Crystals that contain cobalt: calculated degree of spin polarisation near the Fermi level, mean nearest-neighbour distance, net spin moment per atom and density

The table below collects the calculated degree of spin polarisation near the Fermi level, mean nearest-neighbour distance, net spin moment per atom and density of 11 crystals that contain cobalt, obtained with r2SCAN in VASP.

```
crystal,structure,degree of spin polarisation (%),mean nearest-neighbour distance (Å),net moment per atom (μB),density (g/cm³)
KCoF3,cubic perovskite,100.00,2.18,0.6,3.9
CoPt,CsCl type,77.21,2.62,1.2,15.2
Fe3Co2Ni,P-3m1,75.58,2.45,2.2,8.3
Co6NiRu,Pmm2,54.20,2.45,1.5,9.6
AlCoAgRu,F-43m,52.40,2.63,0.5,8.7
Co2CuAg,P-6m2,44.79,2.56,0.9,9.3
CoCuPt,I4mm,43.60,2.56,0.8,13.7
FeCo2Se4,C2/m,39.64,2.39,0.5,6.7
CoC,Pnma,38.85,1.74,0.9,7.1
CoCu2PbSe4,I-42m,22.01,2.43,0.3,6.3
GaFeCo2,Heusler,4.72,2.45,1.3,8.9
```

With 15.2 g/cm³, CoPt has the highest density in the table, and KCoF3 has the lowest, at 3.9 g/cm³. Where the mean nearest-neighbour distance is larger, the density is usually higher too.

One exception is AlCoAgRu: its mean nearest-neighbour distance is larger than that of Co6NiRu (2.63 Å against 2.45 Å), yet its density, 8.7 g/cm³, is lower than that of Co6NiRu, 9.6 g/cm³. Despite almost equal mean nearest-neighbour distances, 2.62 Å for CoPt and 2.63 Å for AlCoAgRu, the two differ clearly in density: 15.2 g/cm³ against 8.7 g/cm³.